# A table of density and lattice parameter a for crystals of space group P3m1 that contain ruthenium

For 13 crystals of space group P3m1 that contain ruthenium, the density and lattice parameter a were calculated with LDA in VASP 6.6.1, and the table gathers the results. Mean atomic masses are fixed by the formula alone and are not outputs of the calculations. LDA tends to underestimate volumes slightly, and the densities are correspondingly slightly high.

| crystal | mean atomic mass (u) | density (g/cm³) | a (Å) |
|---|---|---|---|
| NiCuRu2 | 81.09 | 11.1 | 2.6268 |
| CoIrRu | 117.41 | 15.6 | 2.6293 |
| NiRhRu2 | 90.94 | 12.0 | 2.6550 |
| RhRu | 101.99 | 12.9 | 2.6607 |
| NiIrRu2 | 113.26 | 14.8 | 2.6672 |
| PtRh2Ru3 | 117.35 | 14.4 | 2.6889 |
| RuWN2 | 78.23 | 11.8 | 2.8244 |
| RuPbAsP | 103.54 | 7.6 | 3.5723 |
| TiPdRuSi6 | 47.10 | 5.1 | 3.7225 |
| CoNiRuSi6 | 43.02 | 5.4 | 3.8040 |
| NiPdRuSi6 | 48.30 | 5.6 | 3.9174 |
| PdIrRuSi6 | 63.14 | 6.9 | 3.9992 |
| Al4Ir2Ru2Mo | 87.83 | 8.9 | 4.0588 |

No other crystal in the table reaches the lattice parameter a of Al4Ir2Ru2Mo, 4.0588 Å, and none falls below that of NiCuRu2, 2.6268 Å. Sorting the table by density reveals a broad trend: crystals with a higher density mostly have a smaller lattice parameter a. The rule does not hold for every pair. NiIrRu2 has a higher density than NiCuRu2 (14.8 g/cm³ against 11.1 g/cm³), yet a larger lattice parameter a (2.6672 Å against 2.6268 Å). Among the 4 crystals that contain silicon, the mean lattice parameter a is 3.8608 Å, compared with 2.9315 Å among the others.